Notes on band gaps in crystals of space group R3c

Table of band gaps, calculated with LAK in VASP, covering 12 crystals of space group R3c. The crystal structures used here come from relaxations done with PBE. Mean atomic mass comes straight from the formula, not from the calculations.

| crystal | band gap (eV) | mean atomic mass (u) |
|---|---|---|
| ScAlO3 | 5.41 | 23.99 |
| AlGaO3 | 4.65 | 28.94 |
| LiTaO3 | 4.39 | 47.18 |
| LiNbO3 | 4.03 | 29.57 |
| LaBiO3 | 3.64 | 79.18 |
| NaNbO3 | 3.41 | 32.78 |
| BiFeO3 | 2.16 | 62.56 |
| K3SbTe4 | 0.84 | 93.68 |
| KHgBr3 | 0.81 | 95.88 |
| RuBiO3 | 0.00 | 71.61 |
| GaInSe3 | 0.00 | 84.29 |
| TiIrO3 | 0.00 | 57.62 |

For the 9 entries that contain oxygen, the mean band gap comes to 3.08 eV, against 0.55 eV for the others. In crystals whose band gap is larger, the mean atomic mass is mostly lower. Compare LaBiO3 with TiIrO3: LaBiO3 has the larger band gap (3.64 eV against 0.00 eV) but the higher mean atomic mass (79.18 u against 57.62 u).